# Table of change in volume per atom and distance to the site's neighbours: point defects in crystals that contain sulfur

Below are change in volume per atom and distance to the site's neighbours of 14 point defects in crystals that contain sulfur, all computed with PET-MAD-S 1.6 in UPET 0.3.1.

```
crystal     crystal structure                                             defect  change in volume (%)  mean distance to neighbours (Å)
Rb2Pt3S4                 Fmmm                         Ba-doped, cell of 36 atoms                  -1.5                             3.80
NbS                 NiAs type                          W-doped, cell of 48 atoms                  -0.3                             2.51
Li2GePbS4               I-42m                         Al-doped, cell of 32 atoms                   0.8                             2.24
ReMoTe2S2                Imm2                         Br-doped, cell of 24 atoms                  -0.5                             2.80
Zn4Cd2SeS5               P3m1                         Cu-doped, cell of 36 atoms                  -2.0                             2.34
CdHgTeS                  Pmm2                          I-doped, cell of 32 atoms                   0.9                             3.11
Pb3SeS2                  C2/m                                           16.7% Bi                  -0.7                             2.95
MgCd2S3                Pmn2_1                                           8.33% Sb                   3.1                             2.71
SnS2                    Fd-3m                         In-doped, cell of 24 atoms                   0.5                             2.64
ZnCd3SeS3                Pmm2                         As-doped, cell of 32 atoms                   1.0                             2.50
LaCuSO                 P4/nmm                                           12.5% As                   0.7                             2.41
ZrHfGe2S8                P422                                            12.5% N                  -5.5                             1.84
CdPb3S4                  R-3m                         In-doped, cell of 32 atoms                   0.2                             2.73
Pb2SeS                   R-3m  14.3% P, +1.5% biaxial strain in the (0001) plane                  -0.1                             2.92
```

Of all entries, MgCd2S3 with 8.33% Sb has the largest change in volume per atom (3.1 %) and ZrHfGe2S8 with 12.5% N the smallest (-5.5 %). Distance to the site's neighbours and change in volume per atom are not clearly related in these data.